**Table of formation energy, net spin moment per atom outside the frozen 4f shells and volume per atom for crystals that contain terbium**

Below are 8 crystals that contain terbium. We calculated their formation energy, net spin moment per atom outside the frozen 4f shells and volume per atom with PBE, using VASP.

\begin{tabular}{lrrrr}
\hline
crystal & structure & formation energy (eV/atom) & net moment per atom, without frozen 4f (μB) & volume per atom (Å³) \\
\hline
NdTb2Mn11B4 & P6/mmm & -0.17 & 0.65 & 13.2 \\
TbCo6Ge6 & P6/mmm & -0.34 & 0.00 & 13.6 \\
Tb3Ni3Bi4 & I-43d & -0.56 & 0.00 & 22.9 \\
Tb3Ni13B2 & P6/mmm & -0.43 & 0.08 & 12.8 \\
Tb4LuCo2As & I4/mcm & -0.48 & 0.00 & 22.7 \\
TbFe4Ni6Si2 & P4/nmm & -0.30 & 0.83 & 12.3 \\
Tb4Mn5Co3 & P6\_3/mmc & 0.00 & 0.02 & 16.2 \\
Tb2GaFe3Sn4 & Cmc2\_1 & -0.22 & 0.00 & 20.2 \\
\hline
\end{tabular}

The mean net spin moment per atom outside the frozen 4f shells is 0.01 μB for the 3 crystals that contain cobalt. It is 0.31 μB for the remaining crystals. Compare the volume per atom and net spin moment per atom outside the frozen 4f shells columns. Mostly, where the volume per atom is larger, the net spin moment per atom outside the frozen 4f shells is smaller. Compare NdTb2Mn11B4 (volume per atom 13.2 Å³, net spin moment per atom outside the frozen 4f shells 0.65 μB) with Tb3Ni13B2 (volume per atom 12.8 Å³, net spin moment per atom outside the frozen 4f shells 0.08 μB). NdTb2Mn11B4 has the larger volume per atom, yet the larger net spin moment per atom outside the frozen 4f shells. Keep in mind that some of these crystals exist only on paper. Calculations like these cannot tell whether all of them can be made.